Results for the formation energy, volume per atom and density of crystals that contain hafnium

The table lists the formation energy, volume per atom and density of 17 crystals that contain hafnium, calculated with r2SCAN in VASP 6.6.1. The column for mean atomic mass followed from the composition alone and did not depend on the calculations.

| crystal | structure | formation energy (eV/atom) | mean atomic mass (u) | volume per atom (Å³) | density (g/cm³) |
|---|---|---|---|---|---|
| HfInIrRu | F-43m | -0.73 | 146.65 | 16.627 | 14.646 |
| HfCuSn | P6_3/mmc | -0.28 | 120.25 | 18.092 | 11.037 |
| HfRuWC | P-6m2 | -0.33 | 118.85 | 13.781 | 14.321 |
| ZrHfSe4 | P-4m2 | -1.25 | 97.60 | 23.886 | 6.785 |
| Hf2NbPb3O9 | P4/mmm | -2.61 | 81.03 | 13.787 | 9.760 |
| Hf2V2Si3Ge | Pm | -0.51 | 76.97 | 15.375 | 8.313 |
| ZrHfSnPb3O9 | Pm | -2.42 | 76.93 | 14.239 | 8.972 |
| BaSr2Hf4PbO12 | P4/mmm | -3.51 | 71.29 | 14.019 | 8.444 |
| Zr3HfNbC3N2 | Imm2 | -1.40 | 60.91 | 12.222 | 8.276 |
| HfTiS4 | P-4m2 | -1.32 | 59.10 | 19.336 | 5.075 |
| BaSrHfGeO6 | F-43m | -3.12 | 57.21 | 12.684 | 7.489 |
| HfNbAlN3 | P-3m1 | -1.45 | 56.73 | 10.287 | 9.158 |
| Hf3Ti5N8 | P2/m | -1.96 | 55.43 | 10.339 | 8.903 |
| HfGeO4 | P-42_1m | -2.79 | 52.52 | 10.878 | 8.017 |
| HfNb3Si2C6 | P3m1 | -0.14 | 48.79 | 13.185 | 6.144 |
| HfSi3PbO9 | P-6c2 | -3.02 | 43.85 | 13.651 | 5.334 |
| ZrHfTiSiO8 | I-4 | -3.51 | 39.47 | 10.228 | 6.408 |

Crystals with a higher density mostly showed a higher mean atomic mass as well. One deviation concerned HfNbAlN3 and ZrHfSe4. Although HfNbAlN3 had the higher density, with 9.158 g/cm³ against 6.785 g/cm³, its mean atomic mass (56.73 u) was lower than that of ZrHfSe4 (97.60 u). The lower density of ZrHfSe4 compared with HfNbAlN3, despite its heavier atoms, followed from its larger volume per atom, 23.886 Å³ against 10.287 Å³. Density equals mean atomic mass over volume per atom, so the larger volume more than offset the heavier atoms. HfGeO4 and HfTiS4 formed a further exception: the density of HfGeO4 was higher (8.017 g/cm³ against 5.075 g/cm³), whereas its mean atomic mass was lower (52.52 u against 59.10 u). Despite heavier atoms, HfTiS4 was less dense than HfGeO4. This was explained by the larger volume per atom of HfTiS4, 19.336 Å³ compared with 10.878 Å³, as density is mean atomic mass over volume per atom. Grouping the crystals showed a mean density of 6.550 g/cm³ for the 4 that contain silicon, against 9.299 g/cm³ for all others.